**Table of densities of states near the Fermi level for crystals of two elements**

TPSS calculations in Quantum ESPRESSO 7.5 give the densities of states near the Fermi level of the 10 crystals of two elements listed here. The crystal structures come from an earlier relaxation with r2SCAN. The mean atomic mass is not a calculated result but follows from the formula.

```
crystal    structure  mean atomic mass (u)  DOS within 0.2 eV of the Fermi level (states/eV per atom)
PdO      zinc blende                 61.21                                                      1.642
Cr3Pt          Pm-3n                 87.77                                                      1.466
TiMo7           Cmmm                 89.94                                                      0.707
NbMo            Cmmm                 94.43                                                      0.631
W3Mo5           Cmm2                128.91                                                      0.577
WMo             Cmm2                139.90                                                      0.551
CaSi2       I4_1/amd                 32.08                                                      0.264
MoP2          Cmc2_1                 52.63                                                      0.171
HfC        rock salt                 95.25                                                      0.139
WSi2          I4/mmm                 80.00                                                      0.084
```

At 1.642 states/eV per atom, the density of states near the Fermi level of PdO is the highest in the table. At 0.084 states/eV per atom, that of WSi2 is the lowest. No clear link between density of states near the Fermi level and mean atomic mass appears in these data.